Calculations with G0W0+BSE, run in VASP 6.6.1, gave the refractive indices at 589 nm with excitons of 9 crystals that contain aluminium, which are listed in the table. The crystal structures had been relaxed beforehand with r2SCAN. Unlike the other columns, the mean atomic mass did not come from the calculations. It followed directly from the formula.

```json
[
  {"crystal": "Al2O3 (Cmcm)", "refractive index at 589 nm, with excitons": 1.82, "mean atomic mass (u)": 20.4},
  {"crystal": "LaAlO3 (R-3c)", "refractive index at 589 nm, with excitons": 2.12, "mean atomic mass (u)": 42.8},
  {"crystal": "AlAgS2 (P6_3/mmc)", "refractive index at 589 nm, with excitons": 2.81, "mean atomic mass (u)": 49.7},
  {"crystal": "Sr2TaAlO6 (Fm-3m)", "refractive index at 589 nm, with excitons": 2.03, "mean atomic mass (u)": 47.9},
  {"crystal": "Mg2TaAlO6 (Fm-3m)", "refractive index at 589 nm, with excitons": 2.13, "mean atomic mass (u)": 35.3},
  {"crystal": "LaAl2BiO6 (P4/mmm)", "refractive index at 589 nm, with excitons": 2.43, "mean atomic mass (u)": 49.8},
  {"crystal": "Al2O3 (Cmc2_1)", "refractive index at 589 nm, with excitons": 1.59, "mean atomic mass (u)": 20.4},
  {"crystal": "BaHfAl2O6 (P4/mmm)", "refractive index at 589 nm, with excitons": 2.20, "mean atomic mass (u)": 46.6},
  {"crystal": "GaAl3N4 (P3m1)", "refractive index at 589 nm, with excitons": 2.18, "mean atomic mass (u)": 25.8}
]
```

Across the table, the refractive index at 589 nm with excitons was generally higher for crystals whose mean atomic mass was higher. Comparing Sr2TaAlO6 with GaAl3N4 went against the tendency: the mean atomic mass of Sr2TaAlO6 was higher (47.9 u against 25.8 u), yet its refractive index at 589 nm with excitons was lower (2.03 against 2.18). The refractive index at 589 nm with excitons ranged from 1.59 for Al2O3 (Cmc2_1) to 2.81 for AlAgS2, so these two crystals had the lowest and the highest refractive index at 589 nm with excitons in the set.